Below are LDA values of effective electron mass and effective hole mass for 9 crystals that contain zinc, all calculated with CP2K. The geometries come from a prior relaxation with PBEsol.

```
crystal       structure  electron mass (mₑ)  hole mass (mₑ)
MgZn3HgS5           R3m               0.129            0.40
ZnHgPb2S4            Cm               0.196            1.01
Mg2Zn2SiGeO8       Imm2               0.302            1.13
Mg2Zn3O5          I-4m2               0.227            0.83
ZnCd3SeS3          Ima2               0.089            0.24
NaLaZn3CdP4          Pm               0.283            0.26
ZnCd3SeS3          Imm2               0.090            0.25
MgZn6CdO8            Cm               0.139            0.43
Ca2Zn3O5            R3m               0.241            0.96
```

The effective electron mass is usually larger where the effective hole mass is larger. The trend does not hold for ZnHgPb2S4 and NaLaZn3CdP4, among others: ZnHgPb2S4 has the larger effective hole mass of the two (1.01 mₑ against 0.26 mₑ) but a smaller effective electron mass (0.196 mₑ against 0.283 mₑ). ZnCd3SeS3 (Ima2) sits at the bottom of the effective hole mass range with 0.24 mₑ, and Mg2Zn2SiGeO8 at the top with 1.13 mₑ. The calculations say nothing about whether every one of these crystals can be made. Some are purely hypothetical.